# Elastic constant C33, Young's modulus and maximum zone-centre phonon frequency without LO shift of crystals that contain scandium

Calculations with SevenNet-0+D3(BJ) in SevenNet 0.13.0 provide the elastic constant C33, Young's modulus and maximum zone-centre phonon frequency without LO shift of 11 crystals that contain scandium, which are given in the table below.

| crystal | structure | C33 (GPa) | Young's modulus (GPa) | max. phonon at Γ, no LO shift (cm⁻¹) |
|---|---|---|---|---|
| YScAl2O6 | P-3m1 | 301 | 225.08 | 822.82 |
| Y6ScInN8 | R-3m | 271 | 212.04 | 565.86 |
| YScInN3 | P3m1 | 263 | 202.79 | 546.32 |
| ScAl2GaN4 | P-42m | 245 | 192.15 | 717.92 |
| Sc3BiO6 | R3 | 178 | 157.49 | 627.19 |
| LaY2ScO6 | R3 | 168 | 138.67 | 581.73 |
| ScNbAs2 | P-6m2 | 157 | 87.07 | 239.00 |
| LuScO3 | R-3c | 148 | 115.70 | 627.72 |
| ScSbTeSe2 | R3m | 69 | 46.60 | 236.51 |
| Sc2Br3F3 | R3 | 22 | 25.51 | 407.12 |
| Sc2Br3Cl3 | R3 | 17 | 17.72 | 284.07 |

YScAl2O6 shows the highest Young's modulus in the table (225.08 GPa), while the lowest belongs to Sc2Br3Cl3 (17.72 GPa). In general, a higher elastic constant C33 goes together with a higher Young's modulus. Compare ScNbAs2 with LuScO3. The elastic constant C33 is higher for ScNbAs2 (157 GPa, against 148 GPa), while the Young's modulus of ScNbAs2 is lower (87.07 GPa, against 115.70 GPa). The 4 crystals that contain yttrium have a mean Young's modulus of 194.64 GPa, while the others have one of 91.75 GPa.